**A table of films with (11-20) faces with their minimum direct gap and ionisation energy**

The following table gives the calculated minimum direct gap and ionisation energy for each of 14 films with (11-20) faces. All values were obtained with HSEsol in VASP. The crystal structures used here had previously been relaxed with PBEsol.

```
crystal            crystal structure    film  minimum direct gap (eV)  ionisation energy (eV)
YScIn2N4(11-20)                 R-3m   8.3 Å                      0.9                    4.34
Sn2TeSe(11-20)                  R-3m   4.3 Å                      1.6                    5.14
CdHgTeSe(11-20)                 P3m1   8.9 Å                      1.7                    6.01
ZnCdHgTe3(11-20)                P3m1   6.7 Å                      2.0                    5.64
Ga3SbAs2(11-20)                 P3m1   4.1 Å                      2.2                    5.55
GaIn2As3(11-20)                 P3m1   4.2 Å                      2.4                    5.60
Cd2HgTe2Se(11-20)               P3m1   4.5 Å                      2.4                    5.86
NaBeAs(11-20)               P6_3/mmc   3.8 Å                      2.4                    4.71
Al2CS(11-20)                     R3m   3.4 Å                      2.6                    5.34
ScCuS2(11-20)                   P3m1   3.7 Å                      2.8                    6.08
CdPbTeSe(11-20)                 P3m1   4.6 Å                      2.8                    5.64
Al2AsP(11-20)                    R3m   3.9 Å                      2.9                    6.35
Zn3SeS2(11-20)                  P3m1   7.7 Å                      3.4                    6.65
KBrO3(11-20)                     R3m  14.8 Å                      5.3                    7.54
```

A larger minimum direct gap is generally accompanied by a higher ionisation energy in this table. One exception is Al2CS(11-20). Its minimum direct gap of 2.6 eV exceeds the 1.7 eV of CdHgTeSe(11-20), while its ionisation energy, at 5.34 eV, is lower than that of CdHgTeSe(11-20), at 6.01 eV. The tendency also fails for NaBeAs(11-20) compared with ZnCdHgTe3(11-20). The minimum direct gap of NaBeAs(11-20) is larger, 2.4 eV as opposed to 2.0 eV, yet NaBeAs(11-20) has the lower ionisation energy, 4.71 eV as against 5.64 eV. The highest ionisation energy in the table belongs to KBrO3(11-20) (7.54 eV), the lowest to YScIn2N4(11-20) (4.34 eV).